**Results for crystals of two elements: reflectances at 589 nm**

Calculations with PBEsol in GPAW 26.7.0 yield the reflectances at 589 nm for 17 crystals of two elements. These values make up the table. The formula alone fixes the mean atomic mass listed in the table.

\begin{tabular}{lrrr}
\hline
crystal & structure & mean atomic mass (u) & reflectance at 589 nm (\%) \\
\hline
SiO2 & P3\_221 & 20.03 & 5 \\
Ta2O5 & C2/m & 63.13 & 11 \\
In2O3 & R-3c & 55.53 & 17 \\
MgSe & zinc blende & 51.64 & 18 \\
TeO2 & P4\_12\_12 & 53.20 & 21 \\
SiC & P3m1 & 20.05 & 23 \\
BP & zinc blende & 20.89 & 29 \\
In2Te3 & I4\_1md & 122.49 & 32 \\
IrSi & Pnma & 110.15 & 37 \\
CdTe & P3\_121 & 120.00 & 43 \\
In3Fe & P4\_2/mnm & 100.08 & 52 \\
WSi2 & P6\_222 & 80.00 & 55 \\
TaAg3 & P4/mmm & 126.14 & 57 \\
Ta7Ag & Im-3m & 171.81 & 62 \\
SnSe & rock salt & 98.84 & 69 \\
Au5Sn & R32 & 183.93 & 73 \\
TaPt & CsCl type & 188.01 & 82 \\
\hline
\end{tabular}

On the whole, the crystals with the higher reflectance at 589 nm are also those with the higher mean atomic mass. SiC and Ta2O5 form an exception. The reflectance at 589 nm of SiC (23 %) is higher than that of Ta2O5 (11 %). Even so, the mean atomic mass of SiC (20.05 u) is lower than that of Ta2O5 (63.13 u). A further exception appears when WSi2 is compared with In2Te3. Here WSi2 shows the higher reflectance at 589 nm (55 % against 32 %). Yet its mean atomic mass of 80.00 u is lower than the 122.49 u found for In2Te3. Averaged over the 4 crystals that contain oxygen, the reflectance at 589 nm is 14 %. For the remaining crystals the mean is 49 %. Of all crystals in the table, TaPt has the highest reflectance at 589 nm, at 82 %. The lowest reflectance at 589 nm belongs to SiO2, at 5 %.